**Table of Poisson's ratio, Debye temperature, minimum optical phonon frequency and shear modulus for crystals of space group C2/m**

Listed below are 10 crystals of space group C2/m. For each, the Poisson's ratio, Debye temperature, minimum optical phonon frequency and shear modulus were obtained by calculation with SevenNet-0 in SevenNet 0.13.0.

```
crystal	Poisson's ratio	elastic Debye temperature (K)	min. optical phonon at Γ (cm⁻¹)	shear modulus (GPa)
Hf4CN3	0.31	416	89.9	108.9
Li2AlGaO4	0.27	659	197.7	69.7
Al2Ga2SnO8	0.29	554	103.6	69.6
ZrHfGe2O8	0.27	477	-73.4	68.7
La2ScAlO6	0.32	477	63.0	65.8
Mg5HgO6	0.33	492	89.5	57.2
Ge4Te2SeS	0.25	290	-116.5	36.2
Mg2V2O7	0.34	474	65.5	34.3
Mg4Te2SeS	0.30	288	55.9	25.2
MnBiS2Cl	0.30	206	33.0	16.4
```

A higher minimum optical phonon frequency goes, as a rule, with a higher Debye temperature. The tendency does not hold for Hf4CN3 and ZrHfGe2O8. With a minimum optical phonon frequency of 89.9 cm⁻¹, Hf4CN3 exceeds ZrHfGe2O8 (-73.4 cm⁻¹), but the Debye temperature of Hf4CN3, 416 K, is lower than that of ZrHfGe2O8, 477 K. Another case of this kind concerns MnBiS2Cl and Ge4Te2SeS. Although the minimum optical phonon frequency of MnBiS2Cl (33.0 cm⁻¹) is higher than that of Ge4Te2SeS (-116.5 cm⁻¹), the Debye temperature of MnBiS2Cl, 206 K, is lower than the 290 K found for Ge4Te2SeS. A mean minimum optical phonon frequency of 121.4 cm⁻¹ is found for the 3 crystals that contain aluminium, and one of 20.6 cm⁻¹ for the rest.

The table reports imaginary phonon frequencies with a negative sign. A structure for which such a frequency appears is not stable in the form given.